**The volume per atom and density of states near the Fermi level of crystals of space group P4/mmm from calculation**

Calculations with AM05 in VASP 6.6.1 gave the volume per atom and density of states near the Fermi level for 16 crystals of space group P4/mmm, which are tabulated below.

| crystal | volume per atom (Å³) | DOS within 0.2 eV of the Fermi level (states/eV per atom) |
|---|---|---|
| TaCrN2 | 9.641 | 0.432 |
| ZrWN2 | 10.736 | 0.507 |
| GaH2F | 11.544 | 0.062 |
| InPbSe2 | 26.927 | 0.321 |
| TaAlIr2 | 14.429 | 0.417 |
| Mn2Ni5Pt | 11.412 | 1.105 |
| CoRuSi4 | 13.499 | 0.411 |
| HfTiCN | 10.706 | 0.280 |
| AlNi | 11.721 | 0.407 |
| Al5PtW2 | 14.893 | 0.527 |
| TiRu2Mo | 14.187 | 0.730 |
| Co2Ni5Pt | 10.999 | 1.455 |
| IrRuSi4 | 14.967 | 0.592 |
| ZrTaPb2O6 | 13.686 | 0.378 |
| CuPbH4 | 9.604 | 0.205 |
| InPt5As | 16.070 | 0.156 |

We found no systematic connection between the density of states near the Fermi level and the volume per atom here. The highest density of states near the Fermi level in the table was found for Co2Ni5Pt, at 1.455 states/eV per atom, and the lowest for GaH2F, at 0.062 states/eV per atom. The 3 crystals that contain nickel had a mean density of states near the Fermi level of 0.989 states/eV per atom, compared with 0.386 states/eV per atom for the others.